This page gathers densities of states near the Fermi level for 8 crystals that contain aluminium. None of these numbers are measured. They come from LDA calculations run in FLEUR. The crystal structures had been relaxed with PBE before these calculations. The mean atomic mass column is not computed by the method. It is fixed by the formula of each crystal.

```
crystal    structure  mean atomic mass (u)  DOS within 0.2 eV of the Fermi level (states/eV per atom)
LaAl3Ag         I4mm                 65.55                                                        0.3
Ti2AlGa         Cmmm                 48.11                                                        0.9
AlIn2BiP2       P3m1                 87.92                                                        0.2
AlCu3           Pmmn                 54.41                                                        0.3
AlCo2CuO4       C2/m                 34.05                                                        0.4
Al4Ni3Rh       Im-3m                 48.36                                                        0.5
TiAl3O6           R3                 22.48                                                        0.6
Al2Si         I4/mmm                 27.35                                                        0.4
```

The highest density of states near the Fermi level in the table belongs to Ti2AlGa (0.9 states/eV per atom). The lowest density of states near the Fermi level belongs to AlIn2BiP2 (0.2 states/eV per atom). On the whole, a higher density of states near the Fermi level goes with a lower mean atomic mass in this table. Expect some exceptions. Not every pair follows this. For Ti2AlGa the density of states near the Fermi level is 0.9 states/eV per atom and the mean atomic mass is 48.11 u. For Al2Si they are 0.4 states/eV per atom and 27.35 u. So the higher density of states near the Fermi level here comes with the higher mean atomic mass.